Calculated density, volume per atom and refractive index of crystals that contain zirconium

This table gives calculated density, volume per atom and refractive index for 6 crystals that contain zirconium. The method is PBEsol, and the calculations were done in VASP 6.6.1. The mean atomic mass is not a calculated result. It follows from the chemical formula.

| crystal | density (g/cm³) | volume per atom (Å³) | long-wavelength refractive index | mean atomic mass (u) |
|---|---|---|---|---|
| ZrTiO4 (I4_1md) | 4.875 | 11.529 | 2.530 | 34 |
| ZrTiGe2O8 (C222) | 4.858 | 11.745 | 2.196 | 34 |
| ZrSnO4 (I4_1/a) | 6.664 | 11.377 | 2.303 | 46 |
| Sr2ZrO4 (I4/mmm) | 5.129 | 15.283 | 2.065 | 47 |
| Zr2HfO6 (C2) | 3.395 | 24.830 | 1.673 | 51 |
| ZrCoAs (half-Heusler) | 7.785 | 16.003 | 4.244 | 75 |

Among these crystals, Zr2HfO6 has the largest volume per atom (24.830 Å³) and ZrSnO4 the smallest volume per atom (11.377 Å³). Where the mean atomic mass is higher, the volume per atom is mostly larger too. ZrSnO4 and ZrTiGe2O8 go against this. Although ZrSnO4 has the higher mean atomic mass of the two (46 u and 34 u), its volume per atom of 11.377 Å³ is smaller than the 11.745 Å³ of ZrTiGe2O8.